Maximum gap near the Fermi level, distance to the site's neighbours and change in volume per atom of point defects in crystals that contain strontium

For 16 point defects in crystals that contain strontium, we calculate the maximum gap near the Fermi level, distance to the site's neighbours and change in volume per atom with PBEsol, running the calculations in VASP 6.6.1, and collect the results in the table below.

\begin{tabular}{lrrrrr}
\hline
crystal & crystal structure & defect & max. gap near the Fermi level (eV) & mean distance to neighbours (Å) & change in volume (\%) \\
\hline
SrSnO3 & Imma & 16.7\% Cl & 0.770 & 2.6773 & 18.555 \\
Sr2ZrSnO6 & I4/m & Ba-doped, cell of 30 atoms & 4.054 & 2.7990 & 1.220 \\
BaSrMgTeO6 & F-43m & 8.33\% N & 1.081 & 2.0521 & 1.115 \\
Sr4As2O & I4/mmm & Te-doped, cell of 35 atoms & 1.160 & 3.4551 & 0.949 \\
SrB4S7 & Pmn2\_1 & 3.57\% As & 1.115 & 2.0798 & 0.586 \\
SrCaH4 & P4/mmm & 12.5\% O & 1.120 & 2.6243 & 0.578 \\
SrWO4 & I4\_1/a & 6.25\% N & 3.102 & 1.8493 & 0.532 \\
SrSe & I4/mmm & K-doped, +3\% biaxial strain in the (001) plane, cell of 32 atoms & 2.184 & 3.2553 & 0.215 \\
Sr2ZrHfO6 & I4/m & La-doped, cell of 30 atoms & 3.923 & 2.6794 & 0.024 \\
SrMg2N2 & P4mm & 8.33\% Cu & 1.029 & 2.2312 & -0.580 \\
BaSrO2 & C2/m & 25\% La, −3.6\% biaxial strain in the (11-20) plane & 1.808 & 2.4763 & -0.875 \\
Sr2Si & Pnma & 12.5\% P & 0.311 & 3.3579 & -1.006 \\
BaSrI2F2 & P2\_1/m & O-doped, cell of 24 atoms & 2.887 & 2.6536 & -1.032 \\
BaSr3F8 & Pm-3m & Lu-doped, cell of 24 atoms & 5.882 & 2.2715 & -1.616 \\
SrC2S2N2 & C2/c & Y-doped, cell of 28 atoms & 2.966 & 2.3811 & -4.335 \\
SrO & rock salt & 25\% Ag & 0.979 & 2.5069 & -6.868 \\
\hline
\end{tabular}

We find no obvious pattern linking the distance to the site's neighbours to the change in volume per atom across the table. The largest change in volume per atom belongs to SrSnO3 with 16.7% Cl (18.555 %) and the smallest to SrO with 25% Ag (-6.868 %).